**Films with (100) faces that contain tellurium: calculated mean nearest-neighbour distance, work function and band gap**

For 6 films with (100) faces that contain tellurium, the table reports the mean nearest-neighbour distance, work function and band gap. All entries come from PBEsol calculations that we run in Quantum ESPRESSO 7.5.

```json
[
  {"crystal": "Cd2TeSe(100)", "crystal structure": "P4/nmm", "film": "6.3 Å", "mean nearest-neighbour distance (Å)": 2.72, "work function (eV)": 4.882, "band gap (eV)": 0.00},
  {"crystal": "NiPt2Te3(100)", "crystal structure": "C2/m", "film": "8.3 Å", "mean nearest-neighbour distance (Å)": 2.51, "work function (eV)": 4.794, "band gap (eV)": 0.00},
  {"crystal": "HgTe(100)", "crystal structure": "I-4m2", "film": "8.8 Å", "mean nearest-neighbour distance (Å)": 2.97, "work function (eV)": 4.739, "band gap (eV)": 0.00},
  {"crystal": "RhTe2(100)", "crystal structure": "Pnnm", "film": "8.1 Å", "mean nearest-neighbour distance (Å)": 2.55, "work function (eV)": 4.639, "band gap (eV)": 0.00},
  {"crystal": "MnTeS(100)", "crystal structure": "Pca2_1", "film": "5.9 Å", "mean nearest-neighbour distance (Å)": 2.36, "work function (eV)": 4.581, "band gap (eV)": 0.00},
  {"crystal": "Be2Cd3TeS4(100)", "crystal structure": "I-4m2", "film": "5.8 Å", "mean nearest-neighbour distance (Å)": 2.28, "work function (eV)": 4.149, "band gap (eV)": 0.00}
]
```

The table spans mean nearest-neighbour distance values between 2.28 Å, for Be2Cd3TeS4(100), and 2.97 Å, for HgTe(100). A larger mean nearest-neighbour distance mostly goes with a larger work function in this set. HgTe(100) and Cd2TeSe(100) illustrate a departure: the mean nearest-neighbour distance is 2.97 Å for HgTe(100) and 2.72 Å for Cd2TeSe(100), but the work function of HgTe(100) (4.739 eV) is smaller than that of Cd2TeSe(100) (4.882 eV).